MACE-MPA-0 calculations in MACE 0.3.16 supply the elastic constant C44, minimum optical phonon frequency and mean nearest-neighbour distance for the 16 crystals with the Heusler structure of this table.

\begin{tabular}{lrrr}
\hline
crystal & C44 (GPa) & min. optical phonon at Γ (cm⁻¹) & mean nearest-neighbour distance (Å) \\
\hline
AgAuPb2 & 8.02 & 43.8 & 3.1733 \\
AgAuHg2 & 12.05 & 61.7 & 2.9760 \\
LiPdSn2 & 13.00 & 56.3 & 2.9507 \\
Ba2NdIn & 18.58 & 32.1 & 3.7288 \\
LiGa2Au & 26.29 & 98.0 & 2.7781 \\
LiGa2Ag & 28.54 & 104.5 & 2.7970 \\
TaAl2Ni & 31.40 & 111.6 & 2.6431 \\
Au2PdSn & 35.90 & 81.3 & 2.8905 \\
Ni2AuPb & 42.60 & 95.5 & 2.7351 \\
Zn2AgAu & 45.76 & 84.6 & 2.7533 \\
Ni2RuSn & 84.45 & 116.2 & 2.6233 \\
FePd2Pt & 93.89 & 114.4 & 2.7015 \\
FePd2Rh & 95.26 & 119.5 & 2.6864 \\
GaCoCu2 & 104.93 & 151.2 & 2.5196 \\
AlCu2Ru & 108.75 & 169.1 & 2.5659 \\
FeNi2Ru & 111.66 & 136.3 & 2.5228 \\
\hline
\end{tabular}

Crystals with a higher minimum optical phonon frequency tend to have a smaller mean nearest-neighbour distance, though not in every case. LiGa2Ag has a higher minimum optical phonon frequency than Ni2AuPb (104.5 cm⁻¹ against 95.5 cm⁻¹). Its mean nearest-neighbour distance, at 2.7970 Å, is nevertheless larger than the 2.7351 Å of Ni2AuPb. Ba2NdIn has the largest mean nearest-neighbour distance in the table (3.7288 Å). The smallest belongs to GaCoCu2 (2.5196 Å).